# Crystals of space group P3m1: band gap, elastic constant C12, mean nearest-neighbour distance and estimated Vickers hardness

The workflow computed band gap, elastic constant C12, mean nearest-neighbour distance and estimated Vickers hardness for 13 crystals of space group P3m1. It used PBE as the method and the unnamed code as the program. The results are collected in the following table.

```
crystal,band gap (eV),C12 (GPa),mean nearest-neighbour distance (Å),estimated Vickers hardness (GPa)
In3AsP2,0.00,36.90,2.5958,4.25
Ga3As2P,0.52,37.35,2.4336,6.67
Al2InSbP2,0.43,37.61,2.4499,5.07
Ga3AsP2,0.95,39.81,2.3989,7.17
AlIn2P3,1.01,42.64,2.4740,5.34
Si5Ge,0.57,44.61,2.3748,9.10
AlBP2,0.48,45.17,2.0941,10.75
Al3GaIn2P6,1.13,48.57,2.4141,6.04
Ga2InAs2N,0.00,66.37,2.2870,2.37
GaBPN,0.42,70.97,1.7860,17.57
SiC7,1.27,90.99,1.5828,50.43
B2PN,0.45,95.17,1.6998,27.80
Al3GaIn2N6,1.02,102.80,1.9489,12.63
```

Crystals with a larger mean nearest-neighbour distance mostly have a lower elastic constant C12. The tendency does not hold for every pair. For AlIn2P3, the mean nearest-neighbour distance is larger than for Ga3As2P (2.4740 Å and 2.4336 Å), but the elastic constant C12 is higher (42.64 GPa and 37.35 GPa).